**Effective electron mass, formation energy and band gap of crystals that contain nitrogen**

For 6 crystals that contain nitrogen, the effective electron mass, formation energy and band gap were calculated with PBE+rVV10L, using VASP. The results are given in the following table.

| crystal | structure | electron mass (mₑ) | formation energy (eV/atom) | band gap (eV) |
|---|---|---|---|---|
| YGaInN3 | P3m1 | 0.1 | -0.50 | 1.036 |
| KMgScN2 | P-4m2 | 0.4 | -0.84 | 1.430 |
| YAlInN3 | P3m1 | 0.4 | -0.80 | 1.573 |
| YScInN3 | P3m1 | 0.5 | -1.17 | 1.165 |
| HfSi5N8 | I-4 | 0.5 | -1.06 | 3.359 |
| Ti2N2O | Cmc2_1 | 1.0 | -1.86 | 2.095 |

In general, the effective electron mass is smaller where the formation energy is higher. The largest effective electron mass in the table is that of Ti2N2O, at 1.0 mₑ, and the smallest is that of YGaInN3, at 0.1 mₑ. Of the crystals listed, 3 contain indium. Their mean effective electron mass is 0.3 mₑ, while that of the others is 0.6 mₑ.